# Computed mean nearest-neighbour distance and density of crystals of space group P2_1/m

The table lists 7 crystals of space group P2_1/m. For each, the mean nearest-neighbour distance and density come from PBEsol calculations run in GPAW.

| crystal | mean nearest-neighbour distance (Å) | density (g/cm³) |
|---|---|---|
| Pt6Si5 | 2.400 | 13.04 |
| Pt4Si3Ge | 2.437 | 12.74 |
| VCo2NiSi2 | 2.294 | 6.94 |
| NiPdSiGe | 2.341 | 7.94 |
| PbSeO3 | 1.871 | 7.10 |
| Hf2NiPtSi2 | 2.483 | 12.23 |
| RbHO | 1.571 | 3.45 |

Hf2NiPtSi2 has the largest mean nearest-neighbour distance in the table (2.483 Å). The smallest mean nearest-neighbour distance belongs to RbHO (1.571 Å). Crystals with a higher density mostly have a larger mean nearest-neighbour distance as well, though not without exceptions. Compare Pt6Si5 with Hf2NiPtSi2: density 13.04 g/cm³ against 12.23 g/cm³, mean nearest-neighbour distance 2.400 Å against 2.483 Å. The density of Pt6Si5 is higher, and still its mean nearest-neighbour distance is smaller.